**Crystals of space group Pm compared by band gaps**

For 8 crystals of space group Pm, the band gaps were computed with HSE06@PBE, using GPAW. The results are given in the table. Before these calculations, the structures were relaxed with a different method, PBE. The mean atomic mass is included for reference. It is fixed by the formula, not computed.

| crystal | band gap (eV) | mean atomic mass (u) |
|---|---|---|
| Hf3Si3N8 | 3.517 | 52.3 |
| ZrSi2Ge3N8 | 3.480 | 34.1 |
| MgZn3SeS3 | 2.944 | 49.4 |
| Mg3CdGe4O8 | 2.322 | 37.7 |
| MgCd3SeS3 | 2.075 | 67.1 |
| Al2In2SbAsP2 | 0.936 | 67.8 |
| MgHg3SeS3 | 0.817 | 100.2 |
| K2CdPbSbP | 0.546 | 91.8 |

Of all the crystals listed, Hf3Si3N8 has the largest band gap, at 3.517 eV. The smallest value belongs to K2CdPbSbP, at 0.546 eV. Crystals with a higher mean atomic mass mostly have a smaller band gap, though this is a tendency and not a strict rule. Compare Hf3Si3N8 with Mg3CdGe4O8. Although Hf3Si3N8 has the higher mean atomic mass (52.3 u versus 37.7 u), its band gap of 3.517 eV is larger than the 2.322 eV of Mg3CdGe4O8. Down the group, the band gap falls steadily: MgZn3SeS3 2.944 eV, MgCd3SeS3 2.075 eV, MgHg3SeS3 0.817 eV.